Crystals of space group P3m1 and their lattice parameter a, minimum direct gap and formation energy

Below are 9 crystals of space group P3m1. The columns give their lattice parameter a, minimum direct gap and formation energy. These values come from r2SCAN+D4 calculations in the unnamed plane-wave code. The mean atomic mass is not a calculated result. It follows from the formula.

| crystal | mean atomic mass (u) | a (Å) | minimum direct gap (eV) | formation energy (eV/atom) |
|---|---|---|---|---|
| GaIn2P3 | 65.38 | 4.0546 | 1.0 | -0.38 |
| Cd5HgTe4Se2 | 119.25 | 4.5214 | 0.4 | -0.53 |
| AlGa2AsP2 | 50.55 | 3.8977 | 1.8 | -0.56 |
| ZnCd5Te4Se2 | 107.98 | 4.4580 | 0.8 | -0.59 |
| Al2GaAs2P | 50.75 | 3.9516 | 1.9 | -0.59 |
| GaAlP2 | 39.66 | 3.8412 | 2.1 | -0.62 |
| Ga3InSe4 | 79.98 | 3.8203 | 1.2 | -0.66 |
| In4Se3S | 91.03 | 3.9904 | 0.9 | -0.69 |
| Ga4Se3S | 68.48 | 3.7136 | 1.6 | -0.71 |

Crystals with a larger lattice parameter a mostly have a smaller minimum direct gap. This is a tendency, not a strict rule. Compare Al2GaAs2P with Ga3InSe4. The lattice parameter a is larger for Al2GaAs2P, at 3.9516 Å against 3.8203 Å. The minimum direct gap of Al2GaAs2P, 1.9 eV, is nevertheless larger than that of Ga3InSe4, 1.2 eV.